**Results for crystals of space group P4/mmm: degree of spin polarisation near the Fermi level and density of states near the Fermi level**

We look at 7 crystals of space group P4/mmm in this table. The degree of spin polarisation near the Fermi level and density of states near the Fermi level were calculated with PBE+U, using VASP. The geometry of each crystal was relaxed earlier, using PBEsol. The column for mean atomic mass needs no calculation. The formula gives it directly.

```
crystal,degree of spin polarisation (%),mean atomic mass (u),DOS within 0.2 eV of the Fermi level (states/eV per atom)
CaCoO2,66.94,32.75,0.3
La2AlRuO6,22.85,50.19,0.3
La2HfMnO6,21.88,60.72,0.3
CaFeO2,16.48,31.98,0.1
ZnCoPb2O4,8.99,75.34,0.1
ZnCoPb2Se4,2.44,106.82,0.2
ZnCoPb2S4,1.09,83.37,0.2
```

CaCoO2 has the highest degree of spin polarisation near the Fermi level in the table, at 66.94 %. ZnCoPb2S4 has the lowest degree of spin polarisation near the Fermi level, at 1.09 %. Crystals with a higher mean atomic mass tend to have a lower degree of spin polarisation near the Fermi level. Take La2AlRuO6 and CaFeO2. The mean atomic mass of La2AlRuO6 is higher, 50.19 u against 31.98 u. But its degree of spin polarisation near the Fermi level is higher, 22.85 % against 16.48 %. The mean degree of spin polarisation near the Fermi level is 4.17 % for the 3 crystals that contain lead. It is 32.04 % for all the others. In the series ZnCoPb2O4 8.99 %, ZnCoPb2S4 1.09 %, ZnCoPb2Se4 2.44 %, one element moves down its group. The degree of spin polarisation near the Fermi level goes up at some steps and down at others. These results say nothing about whether each crystal can be made. Some of them exist only on paper.